## Results for point defects in crystals that contain zinc: distance to the site's neighbours and change in volume per atom

Calculated distance to the site's neighbours and change in volume per atom for 19 point defects in crystals that contain zinc are tabulated here. Method: CHGNet 0.3.0, program: the chgnet package.

```
crystal,crystal structure,defect,mean distance to neighbours (Å),change in volume (%)
MnZn2NiTe4,Pmm2,"25% P, +2% biaxial strain in the (001) plane",2.3795,-10.31
CaZnO2,P3m1,16.7% Cl,2.5953,10.75
ZnAg2SnS4,Pmn2_1,"Br-doped, cell of 32 atoms",2.9294,2.23
Zn2CuAs2O8,P-1,6.25% N,1.7477,-0.67
ZrZn2Al,P4/mmm,12.5% Cd,2.9480,0.98
ZnGeN2,R3m,"V-doped, cell of 28 atoms",1.9646,-0.03
ZnS,Imm2,"12.5% P, +0.75% biaxial strain in the (110) plane",2.2870,0.91
Mg2Zn3S5,R3m,"As-doped, cell of 30 atoms",2.4987,0.63
Mg2ZnCdS4,R-3m,6.25% Cl,2.8306,0.70
ZnAg2SiTe4,I-4,"Bi-doped, cell of 40 atoms",2.9920,2.27
Mg3ZnO4,Pmm2,"Al-doped, +0.75% biaxial strain in the (010) plane, cell of 32 atoms",1.8961,-0.86
ZnSe,wurtzite,"12.5% Fe, +2% biaxial strain in the (0001) plane",2.5405,0.26
MnZn5Se6,Pmm2,"Te-doped, cell of 24 atoms",2.7004,1.99
ZnWO4,F-43m,12.5% V,1.7309,-1.03
Zn2SnO4,Imma,"W-doped, cell of 28 atoms",2.1048,0.14
MgZnMo2O8,P2,"V-doped, cell of 24 atoms",1.8022,-1.46
MgZnCdO3,P3m1,"P-doped, cell of 36 atoms",2.5109,3.08
MgZnF4,Cmmm,"Ga-doped, cell of 24 atoms",1.9683,0.06
Mg7ZnO8,Cmmm,7.14% Au,2.3407,3.19
```

As a rule, though not without exceptions, a crystal with a larger distance to the site's neighbours also has a larger change in volume per atom. The comparison between Mg2ZnCdS4 with 6.25% Cl and Mg7ZnO8 with 7.14% Au breaks the pattern. The distance to the site's neighbours is 2.8306 Å for Mg2ZnCdS4 with 6.25% Cl and 2.3407 Å for Mg7ZnO8 with 7.14% Au, but the change in volume per atom of Mg2ZnCdS4 with 6.25% Cl, 0.70 %, is smaller than the 3.19 % found for Mg7ZnO8 with 7.14% Au.

MnZn2NiTe4 with 25% P against V-doped ZnGeN2 breaks the tendency too. The distance to the site's neighbours of MnZn2NiTe4 with 25% P is larger (2.3795 Å vs. 1.9646 Å), but its change in volume per atom, -10.31 %, is smaller than the -0.03 % of V-doped ZnGeN2. The 8 crystals that contain oxygen have a mean distance to the site's neighbours of 2.0911 Å. The others average 2.5490 Å. MnZn2NiTe4 with 25% P (distance to the site's neighbours 2.3795 Å, change in volume per atom -10.31 %) and Mg7ZnO8 with 7.14% Au (distance to the site's neighbours 2.3407 Å, change in volume per atom 3.19 %) match in distance to the site's neighbours but not in change in volume per atom. Of all entries, Bi-doped ZnAg2SiTe4 has the largest distance to the site's neighbours at 2.9920 Å, while ZnWO4 with 12.5% V has the smallest at 1.7309 Å.